**A look at the ionisation energy and electron affinity of sheets that contain tellurium**

The table below lists the ionisation energy and electron affinity of 10 sheets that contain tellurium. I calculated all values with HSE03 in VASP. The atomic positions and cells had been relaxed with PBE+D3(BJ) before I ran these calculations.

```
crystal            form  ionisation energy (eV)  electron affinity (eV)
Bi3SbTe6       2 layers                    5.09                     4.4
MnBi2Te4   single layer                    5.15                     3.8
Sb2Te3         3 layers                    4.71                     4.3
Sb2Te2Se       2 layers                    4.88                     4.3
BiSb7Te12      2 layers                    4.76                     4.2
Bi2Te3     single layer                    5.66                     4.3
BiSbTe3    single layer                    5.29                     4.2
InTe       single layer                    5.78                     3.7
Sb2TeSe2       3 layers                    5.20                     4.7
MnBiSbTe4      2 layers                    4.54                     3.9
```

If I sort the table by electron affinity, Sb2TeSe2 comes out on top at 4.7 eV and InTe at the bottom at 3.7 eV. I looked for a link between the electron affinity and the ionisation energy in these crystals and did not find a clear one. Averaging the electron affinity gives 4.3 eV for the 7 crystals that contain antimony and 3.9 eV for all the others.